**Minimum direct gaps for a set of crystals that contain nitrogen**

We calculated the minimum direct gaps for 17 crystals that contain nitrogen using PBE0@PBE in GPAW, and the results are gathered in the table. Structures were relaxed with r2SCAN first, and the properties were then calculated on those fixed structures with a different method. The mean atomic mass is not a calculated result. It follows directly from the chemical formula.

| crystal | structure | minimum direct gap (eV) | mean atomic mass (u) |
|---|---|---|---|
| Ge2N2O | Cmc2_1 | 5.2 | 38 |
| Ge3N4 | P6_3/m | 4.4 | 39 |
| Mg2SiSnN4 | C2 | 4.2 | 31 |
| TaNO | P2_1/c | 4.2 | 70 |
| Hf3N4 | I-43d | 3.8 | 84 |
| NaTaN2 | R-3m | 3.7 | 58 |
| Si2SnN4 | Imma | 3.7 | 33 |
| As3N5 | Imm2 | 3.6 | 37 |
| RbTaN2 | R-3m | 3.5 | 74 |
| ZnCd2WN4 | Pc | 3.4 | 66 |
| LaHfNO2 | Pmma | 3.2 | 73 |
| NaNbN2 | R-3m | 3.2 | 36 |
| SiGe2Sn3N8 | Pm | 3.1 | 46 |
| YGa5N6 | P-3m1 | 2.8 | 43 |
| GeSnN2 | Ima2 | 2.8 | 55 |
| HfSi2N4 | Imma | 2.6 | 42 |
| YIn5N6 | P-3m1 | 1.9 | 62 |

At 5.2 eV, Ge2N2O tops the table in minimum direct gap, while YIn5N6 sits at the bottom with 1.9 eV. There is no clear trend linking the minimum direct gap to the mean atomic mass in this set. Averaged over the 3 crystals that contain oxygen, the minimum direct gap is 4.2 eV, compared with 3.3 eV for the rest.